Longitudinal speed of sound, volume per atom and Young's modulus in a set of crystals of two elements

For 12 crystals of two elements, the longitudinal speed of sound, volume per atom and Young's modulus were calculated with SevenNet-l3i5, using SevenNet, and are listed in the table.

| crystal | structure | longitudinal speed of sound (km/s) | volume per atom (Å³) | Young's modulus (GPa) |
|---|---|---|---|---|
| SiC | zinc blende | 10.702 | 10.5 | 309.1 |
| Ni4Ir5 | I4/mmm | 4.792 | 13.1 | 274.0 |
| Co2Cu | I4/mmm | 5.657 | 11.4 | 181.5 |
| ZrSi | Pnma | 6.389 | 17.9 | 176.5 |
| V3Si | Pm-3n | 6.585 | 13.0 | 145.7 |
| FeCu3 | P4/mmm | 5.384 | 12.0 | 129.6 |
| Ta3Nb | Cmmm | 3.840 | 18.4 | 48.6 |
| Si3Sn7 | R3m | 3.616 | 31.2 | 43.5 |
| Ag2Au7 | P-31m | 2.964 | 18.1 | 41.0 |
| TaNb | CsCl type | 4.002 | 18.3 | 30.7 |
| CuBr | wurtzite | 3.384 | 23.1 | 27.3 |
| Al5In | C2/m | 4.267 | 18.5 | 19.5 |

The largest volume per atom in the table belongs to Si3Sn7, at 31.2 Å³, and the smallest to SiC, at 10.5 Å³. Crystals with a larger volume per atom tend to have a lower Young's modulus. The trend does not hold for Ni4Ir5 and FeCu3. Although Ni4Ir5 has a larger volume per atom (13.1 Å³ versus 12.0 Å³), its Young's modulus is higher, at 274.0 GPa compared with 129.6 GPa.